**A table of volume per atom, formation energy and density for crystals that contain indium**

We calculated the volume per atom, formation energy and density for 17 crystals that contain indium and collected the results in the table below. The method was PBE, and the program was CP2K 2026.2. Note for beginners: the mean atomic mass was obtained from the chemical formula alone, not from the calculations.

\begin{tabular}{lrrrrr}
\hline
crystal & structure & volume per atom (Å³) & formation energy (eV/atom) & density (g/cm³) & mean atomic mass (u) \\
\hline
NaInF4 & R-3m & 13.60 & -2.557 & 4.35 & 35.6 \\
Sc2AlInN4 & I4/mmm & 11.26 & -1.106 & 5.30 & 36.0 \\
In2Si2O7 & C2/m & 12.50 & -2.155 & 4.80 & 36.2 \\
VInO4 & P-42\_1m & 11.90 & -1.789 & 5.34 & 38.3 \\
Li2TaNb3In2N8 & C222 & 11.05 & -0.578 & 7.65 & 51.0 \\
Al3In2As4N & R3m & 23.18 & -0.242 & 4.47 & 62.4 \\
InGeSbS4 & I-4m2 & 23.04 & -0.229 & 4.50 & 62.5 \\
GaIn3AsN3 & Amm2 & 18.05 & 0.052 & 6.11 & 66.4 \\
AlGa2InSe6 & R3 & 23.25 & -0.511 & 5.39 & 75.5 \\
GaIn4As2P3 & R3m & 26.80 & -0.246 & 4.78 & 77.2 \\
AlIn3As4 & R3m & 28.21 & -0.286 & 4.94 & 83.9 \\
In4SbAsP2 & C2 & 29.84 & -0.205 & 4.99 & 89.7 \\
AlIn3SbAs3 & Pmm2 & 29.88 & -0.245 & 4.99 & 89.7 \\
In6SbAs5 & P3m1 & 31.01 & -0.213 & 5.29 & 98.8 \\
In2Sn & antifluorite & 32.35 & 0.054 & 5.96 & 116.1 \\
InSn2 & P2\_1 & 28.71 & 0.050 & 6.79 & 117.4 \\
InAuTe2 & R3m & 35.08 & -0.197 & 6.71 & 141.7 \\
\hline
\end{tabular}

Of all the crystals, InAuTe2 had the largest volume per atom (35.08 Å³), while Li2TaNb3In2N8 had the smallest (11.05 Å³). When we sorted the crystals by mean atomic mass, the volume per atom mostly rose along with it: where the mean atomic mass was higher, the volume per atom was usually larger too. The trend breaks for Li2TaNb3In2N8 and NaInF4. Although the mean atomic mass of Li2TaNb3In2N8 is higher (51.0 u, compared with 35.6 u for NaInF4), the volume per atom of Li2TaNb3In2N8 is smaller (11.05 Å³, compared with 13.60 Å³). Among the crystals, 4 contain nitrogen. Their mean volume per atom was 15.88 Å³, while the others had a mean volume per atom of 25.09 Å³.

A calculation of this kind could not tell us whether all of these crystals can be made. Several of them exist only on paper.